# Table of maximum atomic spin moment and maximum gap near the Fermi level for point defects in crystals that contain calcium

We calculated the maximum atomic spin moment and maximum gap near the Fermi level of 9 point defects in crystals that contain calcium with PBE. The calculations were run in CP2K, and the results are collected in the table below. The crystal structures were relaxed beforehand with PBEsol, a different method from the one used for the values here.

```
crystal     crystal structure                                     defect  max. spin moment of an atom (μB)  max. gap near the Fermi level (eV)
CaIn2O4                spinel                 Ag-doped, cell of 28 atoms                               0.3                                 1.2
CaMgS2                   R-3m                 Ga-doped, cell of 28 atoms                               0.4                                 1.5
CaMg4O5                  R-3m                                    6.67% P                               0.7                                 2.6
CaV2O6                   C2/m           H interstitial, cell of 28 atoms                               0.8                                 2.5
Ca3SiO                   Imma               Si vacancy, cell of 29 atoms                               0.0                                 0.6
CaY2Te2Se2               P2/m                 As-doped, cell of 28 atoms                               0.6                                 0.3
CaF2                     Pnma  F vacancy (3-fold site), cell of 23 atoms                               0.3                                 5.4
Ca2NCl                   R-3m                 Ge-doped, cell of 28 atoms                               0.7                                 1.3
CaMgO2                   R-3m               Mg vacancy, cell of 27 atoms                               0.3                                 4.7
```

The largest maximum gap near the Fermi level in the table belongs to the F vacancy in CaF2 (5.4 eV). The smallest maximum gap near the Fermi level belongs to As-doped CaY2Te2Se2 (0.3 eV). For these crystals the maximum atomic spin moment and the maximum gap near the Fermi level appear unrelated, at least in any way that is clear from the table.